# Density, effective electron mass and effective hole mass of crystals of space group P2_1/c

The table below lists the density, effective electron mass and effective hole mass of 6 crystals of space group P2_1/c. All values were calculated with PBEsol in SIESTA.

| crystal | density (g/cm³) | electron mass (mₑ) | hole mass (mₑ) |
|---|---|---|---|
| HfO2 | 10.256 | 1.259 | 2.42 |
| ZrGeO4 | 5.645 | 0.485 | 1.85 |
| SrLa2SnO6 | 6.165 | 0.519 | 1.67 |
| SiGeO4 | 5.216 | 0.347 | 1.25 |
| Na2Zn2O3 | 4.167 | 0.231 | 0.68 |
| ZrS2 | 4.357 | 0.532 | 0.42 |

The effective hole mass and the density tend to increase together. The tendency does not hold for ZrGeO4 and SrLa2SnO6. Of the two, ZrGeO4 has the larger effective hole mass, at 1.85 mₑ compared with 1.67 mₑ. Its density, however, is lower: 5.645 g/cm³ compared with 6.165 g/cm³. The density ranges from 4.167 g/cm³ for Na2Zn2O3 to 10.256 g/cm³ for HfO2.